## Point defects in crystals that contain nitrogen: maximum gap near the Fermi level and maximum atomic spin moment

The data set covers 8 point defects in crystals that contain nitrogen. For each of them it gives the maximum gap near the Fermi level and maximum atomic spin moment, calculated with PW91 using VASP. All structures were first relaxed with PBE, and these relaxed structures were used here.

| crystal | crystal structure | defect | max. gap near the Fermi level (eV) | max. spin moment of an atom (μB) |
|---|---|---|---|---|
| Ge3N4 | I-43d | Al-doped, cell of 28 atoms | 1.50 | 0.060 |
| Si3Ge3N8 | P-6 | N vacancy (next to 3 Ge), cell of 27 atoms | 1.58 | 0.123 |
| LiSiNO | Pca2_1 | N vacancy, cell of 31 atoms | 2.16 | 0.160 |
| Li2CN2 | I4/mmm | Si-doped, cell of 45 atoms | 2.09 | 0.205 |
| ScAl2N3 | P-3m1 | C-doped, cell of 36 atoms | 1.93 | 0.222 |
| Mg2SiSnN4 | I-4 | C-doped, cell of 40 atoms | 1.14 | 0.325 |
| TaNbAl2N4O2 | P1 | 25% C | 1.30 | 0.325 |
| Si3N4 | P6_3/m | 6.25% C | 3.11 | 0.343 |

Of all entries, Si3N4 with 6.25% C has the largest maximum atomic spin moment (0.343 μB) and Al-doped Ge3N4 the smallest (0.060 μB). Between maximum atomic spin moment and maximum gap near the Fermi level there is no evident trend across the listed crystals.